### A table of change in volume per atom and density of states near the Fermi level for point defects in crystals that contain tungsten

Here we look at 11 point defects in crystals that contain tungsten. For each one, r2SCAN calculations in VASP gave the change in volume per atom and density of states near the Fermi level shown in the table.

```
crystal    crystal structure                      defect  change in volume (%)  DOS within 0.4 eV of the Fermi level (states/eV per atom)
W3Mo5N8                P-6m2                     12.5% S                  4.91                                                       0.47
WB2                 P6_3/mmc                      25% Ta                  1.56                                                       0.25
WMoAs2P2                  Cm                    8.33% Te                  1.33                                                       0.22
W3MoSi8                 P2/m                    6.25% As                  1.01                                                       0.16
W3Mo2P3C2               P3m1                    16.7% Ta                  0.62                                                       0.33
HfTiW4                 F-43m                    6.25% Nb                  0.45                                                       0.46
TaWN2                   Pmm2                     16.7% C                  0.38                                                       0.30
WSiGe                   C2/m  Al-doped, cell of 36 atoms                  0.35                                                       0.16
WMoSi3Ge                  Cm                    16.7% Ga                 -0.02                                                       0.18
TaWMoP3                 Amm2                     6.67% C                 -1.79                                                       0.39
WMo2               CdI2 type                      25% Cr                 -2.22                                                       0.61
```

In this table, density of states near the Fermi level and change in volume per atom show no clear relation.